The following table contains calculated density, volume per atom and minimum direct gap for 7 crystals of space group R-3m. All calculations used r2SCAN and were run in GPAW.

| crystal | density (g/cm³) | volume per atom (Å³) | minimum direct gap (eV) |
|---|---|---|---|
| NaHF2 | 2.204 | 11.675 | 7.883 |
| B6P | 2.611 | 8.707 | 2.744 |
| YSF | 3.998 | 19.376 | 3.883 |
| YSeF | 4.771 | 21.680 | 3.513 |
| MgZnSe2 | 5.224 | 19.677 | 1.202 |
| YOF | 5.287 | 12.972 | 5.515 |
| TlBiTe2 | 7.835 | 35.424 | 0.595 |

TlBiTe2 shows the highest density of all entries, 7.835 g/cm³. At the other end of the range lies NaHF2, with 2.204 g/cm³. Crystals with a larger volume per atom generally also have a higher density, although the trend is not without exceptions. YSeF and YOF provide a counterexample. The volume per atom of YSeF is larger (21.680 Å³ against 12.972 Å³), but the density of YSeF is lower (4.771 g/cm³ against 5.287 g/cm³). The relation used throughout is that density equals mean atomic mass divided by volume per atom. The factor 1.6605 converts from u per Å³ to g/cm³. The density neither rises nor falls consistently on going down the group in the series YOF 5.287 g/cm³, YSF 3.998 g/cm³, YSeF 4.771 g/cm³.